This report covers 12 sheets that contain molybdenum. For each of them I calculated the density of states near the Fermi level and work function with PBE in GPAW, and the table gives the values. All structures were relaxed beforehand with PBEsol, and I kept them fixed for the calculations reported here.

| crystal | DOS within 0.2 eV of the Fermi level (states/eV per atom) | work function (eV) |
|---|---|---|
| MoSnS4 | 0.41 | 5.69 |
| ReMoS4 | 0.50 | 4.47 |
| TaMoS4 | 0.44 | 5.95 |
| NbMoS4 | 0.49 | 6.08 |
| MoGeO3 | 0.61 | 4.79 |
| MoSnSe4 | 0.56 | 5.19 |
| VMoS4 | 0.53 | 5.94 |
| HfMoSe4 | 0.52 | 5.62 |
| TaMoTe4 | 0.70 | 4.85 |
| ReMoSe2S2 | 0.45 | 4.41 |
| ReMoTe4 | 0.36 | 4.36 |
| ReMoSe4 | 0.43 | 4.27 |

As far as these results go, there is no clear link between density of states near the Fermi level and work function.